**Crystals of three elements: effective electron mass, density and effective hole mass**

We used CP2K with PBE to calculate the effective electron mass, density and effective hole mass of 9 crystals of three elements. The table shows the values.

| crystal | structure | electron mass (mₑ) | density (g/cm³) | hole mass (mₑ) |
|---|---|---|---|---|
| GaAl3As4 | P3m1 | 0.1 | 3.9 | 0.189 |
| Ba2SI2 | Ibam | 0.3 | 4.0 | 2.495 |
| YScO3 | R-3c | 0.7 | 4.8 | 0.774 |
| AlGa2N3 | Cm | 0.2 | 5.0 | 0.618 |
| Ga4GeO8 | C2/m | 0.2 | 5.3 | 3.202 |
| Sr2SnO4 | I4/mmm | 0.3 | 5.4 | 1.404 |
| La4Zr3O12 | R-3 | 1.4 | 6.3 | 1.147 |
| LuScO3 | R3m | 0.9 | 6.6 | 0.898 |
| Zr3HfO8 | R-3m | 0.9 | 7.3 | 0.719 |

Zr3HfO8 has the highest density, at 7.3 g/cm³, and GaAl3As4 the lowest, at 3.9 g/cm³. There is a tendency for the density to increase with the effective electron mass. For Ba2SI2 and AlGa2N3 the order is not as expected. Ba2SI2 has a larger effective electron mass (0.3 mₑ against 0.2 mₑ) and a lower density (4.0 g/cm³ against 5.0 g/cm³). The 6 crystals that contain oxygen have a mean density of 6.0 g/cm³. The others have a mean of 4.3 g/cm³.